Computed defect formation energy and gap between filled and empty levels across a set of point defects in crystals that contain palladium

Using the unnamed code, the defect formation energy and gap between filled and empty levels of the 8 point defects in crystals that contain palladium collected in this table were computed with r2SCAN.

| crystal | crystal structure | defect | defect formation energy (eV) | gap between filled and empty levels (eV) |
|---|---|---|---|---|
| PdN2O6 | – | O vacancy (site 1 of 3), sheet, cell of 35 atoms | 0.8 | 2.0 |
| ScPdSb | half-Heusler | Cu interstitial, cell of 25 atoms | 1.5 | 0.0 |
| PdSnS | Pca2_1 | Sn interstitial, cell of 25 atoms | 4.3 | 0.0 |
| YPdBi | half-Heusler | Bi vacancy, cell of 23 atoms | 3.8 | 0.0 |
| KPd2O3 | R-3m | O vacancy, cell of 23 atoms | 2.4 | 0.2 |
| Rb4Ni3Pd3S8 | C2 | Ni-on-Pd antisite (site 3 of 3), cell of 36 atoms | -0.1 | 1.1 |
| K2PdC2 | P-3m1 | Pd vacancy, cell of 29 atoms | 1.6 | 1.7 |
| ZrPdSn | half-Heusler | Sn vacancy, cell of 23 atoms | 4.4 | 0.0 |

Crystals with a higher defect formation energy tend to have a smaller gap between filled and empty levels. This does not hold for the O vacancy in KPd2O3 compared with the Cu interstitial in ScPdSb. With a higher defect formation energy, 2.4 eV versus 1.5 eV, the O vacancy in KPd2O3 nonetheless has a larger gap between filled and empty levels, 0.2 eV versus 0.0 eV.

All defects are treated as neutral. Their energies are given for atoms exchanged with the pure elements.